The table lists 14 crystals of space group Pnma that contain oxygen with their mean nearest-neighbour distance and density, calculated with PET-MAD-S 1.6 in UPET.

\begin{tabular}{lrr}
\hline
crystal & mean nearest-neighbour distance (Å) & density (g/cm³) \\
\hline
ThO2 & 2.359 & 10.93 \\
LaLuO3 & 2.232 & 8.32 \\
CdSnO3 & 2.103 & 7.65 \\
LaScO3 & 2.156 & 5.81 \\
NaSbO3 & 2.042 & 5.67 \\
BaO2 & 1.816 & 5.65 \\
WSbO5 & 1.910 & 5.52 \\
La2TiO5 & 2.069 & 5.44 \\
WAsO5 & 1.730 & 5.31 \\
WPO5 & 1.618 & 4.96 \\
ScAlO3 & 1.925 & 4.28 \\
CaTiO3 & 2.031 & 4.06 \\
ZnSO4 & 1.560 & 3.91 \\
NaScSe2O6 & 1.813 & 3.74 \\
\hline
\end{tabular}

- ThO2 has the highest density in the table, 10.93 g/cm³, and NaScSe2O6 the lowest, 3.74 g/cm³.
- A higher density tends to go with a larger mean nearest-neighbour distance in this table.
- The tendency does not hold for BaO2 and CaTiO3. Although BaO2 has the higher density, 5.65 g/cm³ compared with 4.06 g/cm³, its mean nearest-neighbour distance of 1.816 Å is smaller than the 2.031 Å of CaTiO3.
- WAsO5 and ScAlO3 form a further exception: WAsO5 has the higher density (5.31 g/cm³ against 4.28 g/cm³), yet its mean nearest-neighbour distance of 1.730 Å is smaller than the 1.925 Å of ScAlO3.
- Replacing one element by the next one down its group raises the density each time: WPO5 4.96 g/cm³, WAsO5 5.31 g/cm³, WSbO5 5.52 g/cm³.